Here we compare 9 elemental crystals by their Fermi velocity and density of states near the Fermi level. All values come from calculations with revPBE in Elk 10.4.9. We use crystal structures that PBE relaxed beforehand.

| crystal | mean Fermi velocity (×10⁵ m/s) | DOS within 0.2 eV of the Fermi level (states/eV per atom) |
|---|---|---|
| Pd (fcc) | 2.74 | 2.24 |
| Ni (fcc) | 2.86 | 1.66 |
| Ti (fcc) | 3.38 | 1.70 |
| Fe (fcc) | 3.81 | 1.45 |
| Pt (fcc) | 4.11 | 1.89 |
| Ru (fcc) | 6.64 | 1.11 |
| Cu (fcc) | 10.76 | 0.31 |
| Al (P6_3/mmc) | 12.99 | 0.41 |
| Au (fcc) | 13.25 | 0.29 |

The Fermi velocity and the density of states near the Fermi level tend to move in opposite directions: a higher Fermi velocity usually comes with a lower density of states near the Fermi level. Compare Pt with Ni: the Fermi velocity is 4.11 ×10⁵ m/s for Pt and 2.86 ×10⁵ m/s for Ni, while the density of states near the Fermi level is 1.89 states/eV per atom and 1.66 states/eV per atom. So the crystal with the higher Fermi velocity here has the higher density of states near the Fermi level. The Fermi velocity ranges from 2.74 ×10⁵ m/s for Pd to 13.25 ×10⁵ m/s for Au.